Crystals of space group I-4m2 and their elastic constant C12 and elastic constant C44

In this section we compare 8 crystals of space group I-4m2. With PET-OMAD-S in UPET, we calculate their elastic constant C12 and elastic constant C44, which the table lists.

| crystal | C12 (GPa) | C44 (GPa) |
|---|---|---|
| Sc2SnTe4 | 14 | 16.60 |
| Mg2Zn2CdTe5 | 21 | 20.37 |
| In3AsP2 | 28 | 39.20 |
| Mg2Zn2CdSe5 | 29 | 24.23 |
| Mg2Zn2CdS5 | 35 | 29.88 |
| BaSrSi4 | 39 | 31.93 |
| ScAl2N3 | 67 | 79.02 |
| YSc2InN4 | 101 | 124.64 |

YSc2InN4 has the highest elastic constant C44 in the table (124.64 GPa), and Sc2SnTe4 has the lowest elastic constant C44 (16.60 GPa). The elastic constant C44 and the elastic constant C12 mostly rise together: a higher elastic constant C44 usually comes with a higher elastic constant C12. Compared with Mg2Zn2CdS5, In3AsP2 goes against the trend. It has a higher elastic constant C44, 39.20 GPa instead of 29.88 GPa, and still its elastic constant C12 of 28 GPa is lower than the 35 GPa of Mg2Zn2CdS5. Taking the 3 crystals that contain scandium as one group, we obtain a mean elastic constant C44 of 73.42 GPa. The other crystals give 29.12 GPa. Here only one element changes, each time to the one below it in the same group, and the elastic constant C44 drops every time (Mg2Zn2CdS5 29.88 GPa, Mg2Zn2CdSe5 24.23 GPa, Mg2Zn2CdTe5 20.37 GPa). Some of these crystals exist only on paper, and calculations like these do not reveal whether all of them can be made.